## Mean nearest-neighbour distance and density of states near the Fermi level for crystals of space group C2/m that contain sulfur

Below are the mean nearest-neighbour distance and density of states near the Fermi level of 15 crystals of space group C2/m that contain sulfur, as calculated using PBEsol in VASP. The mean atomic mass is not a calculated result: it follows directly from the chemical formula.

```
crystal     mean nearest-neighbour distance (Å)  mean atomic mass (u)  DOS within 0.2 eV of the Fermi level (states/eV per atom)
Ti2FeS4                                   2.294                  40.0                                                      0.550
Fe3S4                                     2.193                  42.3                                                      0.721
Ni3S4                                     2.253                  43.5                                                      0.569
ZnCuS2                                    2.310                  48.3                                                      0.323
LiCuAgS2                                  2.418                  48.5                                                      0.253
CoMo2S4                                   2.300                  54.2                                                      0.500
Sb2S5                                     2.425                  57.7                                                      0.293
CdCuS2                                    2.365                  60.0                                                      0.336
Co2NiSn2S2                                2.291                  68.3                                                      0.759
Zn4SnSe4S                                 2.579                  72.8                                                      0.107
Nb5Se2S2                                  2.526                  76.3                                                      0.531
Zn4Te2SeS                                 2.623                  78.5                                                      0.274
Ag2SnPbS4                                 2.671                  83.7                                                      0.217
BiSbS3                                    2.511                  85.4                                                      0.215
Hf3S4                                     2.527                  94.8                                                      0.362
```

For density of states near the Fermi level, the extremes are Co2NiSn2S2 at 0.759 states/eV per atom and Zn4SnSe4S at 0.107 states/eV per atom, the former being the highest and the latter the lowest in the table. A larger mean nearest-neighbour distance tends to go with a lower density of states near the Fermi level, although not in every case. Nb5Se2S2 and ZnCuS2 are an exception: the mean nearest-neighbour distance of Nb5Se2S2 is larger (2.526 Å against 2.310 Å), but its density of states near the Fermi level of 0.531 states/eV per atom is higher than that of ZnCuS2 (0.323 states/eV per atom). Although the mean nearest-neighbour distance of ZnCuS2 (2.310 Å) is close to that of Co2NiSn2S2 (2.291 Å), their densities of states near the Fermi level differ markedly: 0.323 states/eV per atom against 0.759 states/eV per atom. Averaged over the 3 crystals that contain zinc, the density of states near the Fermi level is 0.235 states/eV per atom. For the others the mean is 0.442 states/eV per atom.